**Nitrogen interstitials: maximum atomic spin moment, gap between filled and empty levels and defect formation energy**

Each row of the table is one of 13 nitrogen interstitials. The columns give the maximum atomic spin moment, gap between filled and empty levels and defect formation energy. These are results of r2SCAN calculations in VASP 6.6.1.

| crystal | crystal structure | defect | max. spin moment of an atom (μB) | gap between filled and empty levels (eV) | defect formation energy (eV) |
|---|---|---|---|---|---|
| YSc3AlN5 | Cm | N interstitial, cell of 31 atoms | 0.206 | 0.0 | 1.8 |
| Ti5SiN8 | I-4 | N interstitial, cell of 29 atoms | 0.236 | 0.4 | 1.9 |
| Al4InN5 | R-3m | N interstitial, cell of 41 atoms | 0.237 | 0.0 | 5.0 |
| Ba2ZnAsN | P2_1/m | N interstitial, cell of 31 atoms | 0.277 | 0.6 | 0.6 |
| ScInN2 | Cm | N interstitial, cell of 37 atoms | 0.277 | 0.7 | 2.7 |
| YSc2InN4 | Pmmm | N interstitial, cell of 33 atoms | 0.293 | 0.2 | 2.3 |
| Li2PNO2 | Cmc2_1 | N interstitial, cell of 49 atoms | 0.299 | 1.5 | 4.3 |
| Ga3InN4 | P6_3mc | N interstitial, cell of 49 atoms | 0.349 | 0.6 | 3.7 |
| NaH2N | Fddd | N interstitial, cell of 33 atoms | 0.350 | 1.9 | 1.6 |
| ScGaN2 | P3m1 | N interstitial, cell of 37 atoms | 0.423 | 0.9 | 2.4 |
| YGa2N3 | P3m1 | N interstitial, cell of 25 atoms | 0.430 | 0.5 | 2.1 |
| AlGaIn6N8 | P3m1 | N interstitial, cell of 33 atoms | 0.447 | 0.0 | 3.7 |
| ScGa5N6 | R3 | N interstitial, cell of 25 atoms | 0.453 | 0.7 | 3.3 |

The highest defect formation energy in the table belongs to the N interstitial in Al4InN5, at 5.0 eV. The lowest belongs to the N interstitial in Ba2ZnAsN, at 0.6 eV. Sort the crystals by defect formation energy. The maximum atomic spin moment then follows no clear trend. The mean defect formation energy is 3.5 eV for the 5 crystals that contain indium. It is 2.2 eV for the others.